# Calculated maximum gap near the Fermi level, maximum shift of a host atom, outward shift of the neighbours and defect formation energy across point defects in crystals that contain aluminium

Here we have 9 point defects in crystals that contain aluminium. Their maximum gap near the Fermi level, maximum shift of a host atom, outward shift of the neighbours and defect formation energy were computed with PBE+D3(BJ), using the unnamed plane-wave code.

| crystal | crystal structure | defect | max. gap near the Fermi level (eV) | max. shift of a host atom (Å) | mean outward shift of neighbours (Å) | defect formation energy (eV) |
|---|---|---|---|---|---|---|
| Al2TeSe | R3m | Se-on-Te antisite, cell of 52 atoms | 1.0 | 0.1 | -0.091 | -0.87 |
| Al8Se7S | Cm | S-on-Se antisite (site 1 of 7), cell of 32 atoms | 1.2 | 0.0 | -0.045 | -0.52 |
| Al4Se3S | P3m1 | Se-on-S antisite, cell of 32 atoms | 1.1 | 0.0 | 0.049 | 0.47 |
| Al6Se5S | Cm | Se vacancy (site 1 of 5), cell of 35 atoms | 0.9 | 0.4 | -0.303 | 3.12 |
| AlInSe2 | Cm | Se vacancy (site 1 of 6), cell of 35 atoms | 0.8 | 0.6 | 0.380 | 3.25 |
| AlCl3 | C2/m | Cl vacancy (site 2 of 2), +2.4% biaxial strain in the (001) plane, cell of 31 atoms | 3.0 | 0.2 | -0.003 | 4.23 |
| Al2SeS | P-6m2 | Al-on-S antisite, cell of 72 atoms | 0.5 | 0.5 | 0.390 | 4.68 |
| AlB2PN2 | Cm | Al vacancy, cell of 35 atoms | 0.3 | 0.3 | 0.026 | 5.42 |
| Al2GaInN4 | P-42m | In vacancy, cell of 31 atoms | 1.1 | 0.1 | 0.022 | 5.88 |

For the maximum gap near the Fermi level, the extremes are the Cl vacancy in AlCl3 (3.0 eV) and the Al vacancy in AlB2PN2 (0.3 eV). The maximum shift of a host atom and the maximum gap near the Fermi level tend to move in opposite directions: where the maximum shift of a host atom is larger, the maximum gap near the Fermi level is mostly smaller. Look at the Cl vacancy in AlCl3 and the Se-on-S antisite in Al4Se3S to see that the rule is not strict: the Cl vacancy in AlCl3 has a larger maximum shift of a host atom (0.2 Å against 0.0 Å), but a larger maximum gap near the Fermi level (3.0 eV against 1.1 eV).

We treat neutral defects only, with energies given for exchange of atoms with the pure elements.